**Density of states near the Fermi level and volume per atom of crystals that contain hafnium**

The density of states near the Fermi level and volume per atom of 9 crystals that contain hafnium follow. They were calculated with CP2K, using rev-vdW-DF2. The mean atomic mass is not a calculated result. It follows from the formula.

```
crystal     structure  DOS within 0.2 eV of the Fermi level (states/eV per atom)  volume per atom (Å³)  mean atomic mass (u)
HfMoTe2Se2       P2/m                                                        0.7                 25.60                114.60
HfPtTe2S2          Pm                                                        0.1                 24.56                115.48
HfWSe4           P3m1                                                        0.3                 23.20                113.04
Hf2Si            R-3m                                                        0.4                 20.73                128.35
Hf2SiGe          Pmmm                                                        0.4                 18.38                114.42
HfSi             Pnma                                                        0.2                 17.02                103.29
HfTiMo2Si4       Pmm2                                                        0.5                 15.71                 66.32
ZrHfCN           P2/m                                                        0.3                 12.28                 73.93
Zr2HfN3         P-3m1                                                        0.3                 11.82                 67.16
```

Of all entries, HfMoTe2Se2 has the largest volume per atom: 25.60 Å³. At the other end is Zr2HfN3, with 11.82 Å³. In most cases a larger volume per atom goes with a higher mean atomic mass. This is a tendency, not a law. Not every pair fits. For HfMoTe2Se2 the volume per atom is 25.60 Å³ and the mean atomic mass is 114.60 u. For Hf2Si they are 20.73 Å³ and 128.35 u. The mean atomic mass of HfMoTe2Se2 is lower, although its volume per atom is larger.